For this report, 6 crystals that contain nitrogen were studied. Their effective hole mass and band gap, as calculated with PBEsol in VASP 6.6.1, are shown in the table. Before these calculations, the crystal structures were relaxed with PBE, which is another method. The mean atomic mass in the table is not a result of the calculations. It follows directly from the formula of each crystal. Measured band gaps are usually larger than the ones calculated with PBEsol.

```json
[
  {"crystal": "GaInB2N4", "structure": "P3m1", "mean atomic mass (u)": 33, "hole mass (mₑ)": 0.679, "band gap (eV)": 0.877},
  {"crystal": "HfSi3Ge2N8", "structure": "Cm", "mean atomic mass (u)": 37, "hole mass (mₑ)": 0.633, "band gap (eV)": 1.395},
  {"crystal": "Sc3GaIn2N6", "structure": "C2/m", "mean atomic mass (u)": 43, "hole mass (mₑ)": 0.608, "band gap (eV)": 0.324},
  {"crystal": "AlGaInN3", "structure": "P3m1", "mean atomic mass (u)": 42, "hole mass (mₑ)": 0.504, "band gap (eV)": 0.754},
  {"crystal": "YSc4Ga2InN8", "structure": "C222", "mean atomic mass (u)": 40, "hole mass (mₑ)": 0.331, "band gap (eV)": 1.135},
  {"crystal": "Zn2GeSnN4", "structure": "Pc", "mean atomic mass (u)": 47, "hole mass (mₑ)": 0.273, "band gap (eV)": 0.737}
]
```

The band gap and the mean atomic mass tend to move in opposite directions, so a larger band gap usually comes with a lower mean atomic mass. HfSi3Ge2N8 and GaInB2N4 go against this tendency. HfSi3Ge2N8 has the larger band gap of the two (1.395 eV against 0.877 eV), but its mean atomic mass (37 u) is higher than that of GaInB2N4 (33 u). Among these crystals, the band gap is largest for HfSi3Ge2N8 (1.395 eV) and smallest for Sc3GaIn2N6 (0.324 eV).